Selenium vacancies in crystals that contain sulfur compared by defect formation energy and density of states near the Fermi level

The table covers 6 selenium vacancies in crystals that contain sulfur. Each row gives defect formation energy and density of states near the Fermi level as calculated with PBEsol, using VASP.

| crystal | crystal structure | defect | defect formation energy (eV) | DOS within 0.4 eV of the Fermi level (states/eV per atom) |
|---|---|---|---|---|
| Cd2SeS | R-3m | Se vacancy, cell of 27 atoms | 1.5 | 0.1 |
| Ge2Se3S | – | Se vacancy (site 3 of 3), sheet, cell of 35 atoms | 0.0 | 0.2 |
| MnCdSeS | R3m | Se vacancy, cell of 31 atoms | 2.2 | 0.2 |
| Nb2PdSe3S3 | – | Se vacancy (site 1 of 3), sheet, cell of 26 atoms | 2.2 | 0.3 |
| FeCu2Se2S | P3m1 | Se vacancy (site 2 of 4), cell of 35 atoms | 1.1 | 0.6 |
| Mn2FeSe2S | P3m1 | Se vacancy (next to 3 Fe and 3 Mn), cell of 23 atoms | 2.1 | 0.8 |

The density of states near the Fermi level is highest for the Se vacancy in Mn2FeSe2S, at 0.8 states/eV per atom, and lowest for the Se vacancy in Cd2SeS, at 0.1 states/eV per atom. Sorting by density of states near the Fermi level does not bring the defect formation energy into any clear order in this set. These are neutral defects, and the energies count atoms as exchanged with the pure elements.